For 15 crystals that contain nitrogen I calculated the mean nearest-neighbour distance, maximum zone-centre phonon frequency without LO shift, minimum optical phonon frequency and formation energy with SevenNet-0, using SevenNet, and collected the results below.

```
crystal	mean nearest-neighbour distance (Å)	max. phonon at Γ, no LO shift (cm⁻¹)	min. optical phonon at Γ (cm⁻¹)	formation energy (eV/atom)
Sc3Si2N3O4 (I-4m2)	1.927	964.63	-174.98	-2.10
B2PN (P3m1)	1.691	947.56	248.02	-0.31
Hf2GeN4 (P-3m1)	1.931	872.79	50.36	-0.89
Nb5CN4 (I4/m)	2.154	674.14	-73.57	-0.90
Hf3TiC3N (R3m)	2.255	672.46	75.40	-1.19
ScTaN2F2 (P-4m2)	2.014	628.62	-65.46	-2.21
Sc6InN7 (C2/m)	2.243	616.68	129.36	-1.66
Y2Sc3InN6 (Cm)	2.286	610.98	108.61	-1.50
Al2GaBSb3N (Amm2)	2.083	597.92	56.91	-0.04
Ta2VN3 (Amm2)	2.177	544.67	82.91	-0.97
In3TlN4 (P3m1)	2.195	528.19	45.65	0.27
Hf2TiN2 (R3m)	2.206	515.36	68.88	-1.50
Gd2TiN3 (Immm)	2.271	474.71	-277.46	-1.51
In2PN (P3m1)	2.288	407.90	56.55	0.11
ZnCuIN (R3m)	2.296	347.65	-47.32	0.34
```

There is a rough inverse trend. A higher maximum zone-centre phonon frequency without LO shift usually comes with a smaller mean nearest-neighbour distance. Compare Hf3TiC3N and Al2GaBSb3N: Hf3TiC3N has a maximum zone-centre phonon frequency without LO shift of 672.46 cm⁻¹ and Al2GaBSb3N one of 597.92 cm⁻¹, so Hf3TiC3N has the higher maximum zone-centre phonon frequency without LO shift. Its mean nearest-neighbour distance is larger, though: 2.255 Å for Hf3TiC3N, 2.083 Å for Al2GaBSb3N. The largest mean nearest-neighbour distance belongs to ZnCuIN (2.296 Å), the smallest to B2PN (1.691 Å).

Reading the table: any negative frequency is really an imaginary frequency, and it tells us the structure isn't stable in this arrangement.